Log entry: Debye temperature, elastic constant C11, density and formation energy of crystals that contain indium

The numbers in this table are calculated, not measured: Debye temperature, elastic constant C11, density and formation energy for 15 crystals that contain indium, from PET-OMat-S+D3(BJ) runs in UPET 0.3.1.

```
crystal,structure,elastic Debye temperature (K),C11 (GPa),density (g/cm³),formation energy (eV/atom)
Al2GaInN4,P4/mmm,727.18,427.88,6.20,-0.555
InBN2,P-4m2,636.49,369.69,6.37,-0.100
YScIn2N4,R3m,548.81,329.32,6.83,-0.937
InAlN2,P3m1,542.40,262.24,5.44,-0.680
YInN2,R-3m,514.50,310.63,7.10,-0.916
Ga2InN3,P3m1,511.20,276.25,6.36,-0.359
VInC2,P6_3mc,362.34,226.63,5.71,0.712
Ga4In3P7,R3m,342.77,127.06,4.44,-0.278
Ga4InAs4P,I-4,309.61,105.50,5.15,-0.276
AlGa2In3As6,P3m1,267.42,100.90,5.17,-0.215
In6As5N,P31m,236.65,95.66,5.75,-0.102
InPS4,I-4,223.14,36.34,3.22,-0.482
GaInSb2,P3m1,200.83,70.99,5.56,-0.035
GaIn2Sb3,I-4m2,198.84,76.15,5.59,-0.038
In2Te5,I4/m,165.22,48.16,6.14,-0.203
```

Roughly speaking, elastic constant C11 follows Debye temperature: a higher Debye temperature mostly goes with a higher elastic constant C11. Compare InPS4 with GaIn2Sb3: Debye temperature is 223.14 K and 198.84 K, elastic constant C11 is 36.34 GPa and 76.15 GPa. So InPS4 has the higher Debye temperature but the lower elastic constant C11.

Of all crystals in the table, Al2GaInN4 has the highest Debye temperature (727.18 K) and In2Te5 the lowest Debye temperature (165.22 K). Among the crystals, 7 contain nitrogen. Their mean Debye temperature is 531.03 K, against 258.77 K for the remaining ones.